# Overview of defect formation energy, outward shift of the neighbours and maximum shift of a host atom in point defects in crystals that contain hydrogen

This table collects calculated defect formation energy, outward shift of the neighbours and maximum shift of a host atom for 8 point defects in crystals that contain hydrogen. The calculations used SevenNet-l3i5+D3(BJ) and were carried out in SevenNet.

```
crystal  crystal structure                                                                              defect  defect formation energy (eV)  mean outward shift of neighbours (Å)  max. shift of a host atom (Å)
SrAlGeH               P3m1                                                        Al vacancy, cell of 35 atoms                         1.038                                  1.02                           1.02
AgHF2                 R-3m                                                         F vacancy, cell of 51 atoms                         3.481                                 -0.04                           0.45
Mg2H2O3              P-3m1                                                         H vacancy, cell of 27 atoms                         2.825                                 -0.07                           0.37
NaH                 I4/mmm                 Na vacancy, +1% biaxial strain in the (001) plane, cell of 31 atoms                         1.538                                  0.19                           0.22
CsPH2O4             P2_1/m                                                        Cs vacancy, cell of 31 atoms                         5.052                                 -0.02                           0.18
AlHO2               Cmc2_1  O vacancy (4-fold site), +0.8% biaxial strain in the (010) plane, cell of 31 atoms                         7.854                                 -0.09                           0.14
ZnH2O2                   –                                                  H vacancy, sheet, cell of 34 atoms                         2.670                                  0.06                           0.11
InHO2               Pmn2_1                                                         H vacancy, cell of 31 atoms                         3.000                                  0.04                           0.08
```

The largest and smallest values of defect formation energy are found for the O vacancy in AlHO2 (7.854 eV) and the Al vacancy in SrAlGeH (1.038 eV) respectively. The defect formation energy mostly decreases as the outward shift of the neighbours increases, with some exceptions. The tendency does not hold for the Cs vacancy in CsPH2O4 and the H vacancy in Mg2H2O3. Although the Cs vacancy in CsPH2O4 has a larger outward shift of the neighbours (-0.02 Å against -0.07 Å), its defect formation energy is higher (5.052 eV against 2.825 eV). Of the crystals listed, 5 contain oxygen. Their mean defect formation energy is 4.280 eV, while the others average 2.019 eV. Only neutral defects are considered, and atoms are exchanged with the pure elements in the energies given.